The table holds calculated layer spacing and band gap. It covers 13 sheets that contain lead. The method is rev-vdW-DF2, and the program is Quantum ESPRESSO.

```
crystal	form	layer spacing (Å)	band gap (eV)
PbBi2Te4	parallel, Te over Te	15.277	0.87
GePbPBr	2 layers	11.543	0.61
TiPbTe3	2 layers	10.982	0.00
SiPbSbAs	2 layers	9.164	0.00
GePbTeC	2 layers	9.106	0.00
SrPbPI	turned 180°, Pb over P	8.511	0.00
HgPbTe2	3 layers	8.395	0.00
PbPTe3	2 layers	7.174	0.89
BaSn2PbF8	2 layers	6.941	3.91
PbCl2	parallel, Cl over Cl	6.718	2.98
PbBr2	parallel, Br over Pb	6.413	2.64
SnPbBr4	2 layers	6.401	2.14
AgPb4ClO4	2 layers	6.298	2.60
```

The 5 crystals that contain tellurium have a mean band gap of 0.35 eV. The others have a mean of 1.86 eV. The layer spacings mostly run against the band gaps. A crystal with a larger band gap usually has a smaller layer spacing. PbBi2Te4 and GePbTeC are one exception to this. The band gap of PbBi2Te4 is larger (0.87 eV against 0.00 eV). Its layer spacing is larger (15.277 Å against 9.106 Å).